**Calculated band gap, lattice parameter a and formation energy of crystals of space group Imm2 that contain arsenic**

This table contains 12 crystals of space group Imm2 that contain arsenic together with their band gap, lattice parameter a and formation energy. None of the values were taken from elsewhere, since I calculated all of them with PBEsol in Quantum ESPRESSO.

\begin{tabular}{lrrr}
\hline
crystal & band gap (eV) & a (Å) & formation energy (eV/atom) \\
\hline
Al3AsN2 & 0.0 & 3.2653 & -0.9051 \\
TiWAs2 & 0.0 & 3.3311 & -0.5096 \\
Nb2AsP & 0.0 & 3.3559 & -0.9183 \\
GaInBAs3 & 0.0 & 3.8364 & 0.0495 \\
Al2Ga3As2P3 & 1.3 & 3.9168 & -0.4160 \\
GaIn4As2P3 & 0.2 & 4.1464 & -0.2140 \\
Al2In5As6P & 0.2 & 4.2011 & -0.2530 \\
In3AsP2 & 0.2 & 4.2035 & -0.2027 \\
In3As2P & 0.0 & 4.2544 & -0.1988 \\
Al3Ga2Sb4As & 0.5 & 4.2780 & -0.1654 \\
AlIn2Sb2As & 0.0 & 4.3980 & -0.1350 \\
GaIn4Sb3As2 & 0.0 & 4.4393 & -0.1198 \\
\hline
\end{tabular}

Crystals with a larger lattice parameter a mostly have a higher formation energy as well, though this is a tendency and not a strict rule. An example that breaks the pattern is In3AsP2 compared with GaInBAs3. Its lattice parameter a (4.2035 Å) is larger than that of GaInBAs3 (3.8364 Å), and still its formation energy (−0.2027 eV/atom) is lower than the 0.0495 eV/atom of GaInBAs3. As is usual for PBEsol, the calculated band gaps are expected to be smaller than measured ones.